Computed density and volume per atom of selected crystals that contain selenium

For 9 crystals that contain selenium, the density and volume per atom were calculated in VASP 6.6.1 with PBEsol. The results are tabulated here. Unlike the other columns, the mean atomic mass follows directly from the formula.

| crystal | structure | density (g/cm³) | mean atomic mass (u) | volume per atom (Å³) |
|---|---|---|---|---|
| Ba2YInSe5 | Cmc2_1 | 5.6 | 97.03 | 28.9 |
| Zn4Te2SeS | Pm | 5.4 | 78.47 | 24.3 |
| ZrHfSnSe6 | P3m1 | 6.5 | 95.81 | 24.4 |
| SnPb3Se4 | P4/mmm | 7.9 | 132.02 | 27.9 |
| Hg4Te2SeS | Amm2 | 7.9 | 146.07 | 30.8 |
| ZrSeS | Imma | 4.7 | 67.42 | 23.9 |
| MgSnSeS | Pmm2 | 4.6 | 63.51 | 22.8 |
| CaY2TeSe3 | Pm | 4.8 | 83.20 | 29.0 |
| MgZnHgSe3 | Cm | 5.7 | 87.86 | 25.7 |

Range of the volume per atom: from 22.8 Å³ for MgSnSeS to 30.8 Å³ for Hg4Te2SeS. Where the volume per atom is larger, the mean atomic mass is usually higher too.

CaY2TeSe3 has a larger volume per atom than ZrHfSnSe6 (29.0 Å³ against 24.4 Å³). Its mean atomic mass is nevertheless lower: 83.20 u against 95.81 u. Of the listed crystals, 3 contain tellurium. Their mean volume per atom is 28.0 Å³, against 25.6 Å³ for the remainder.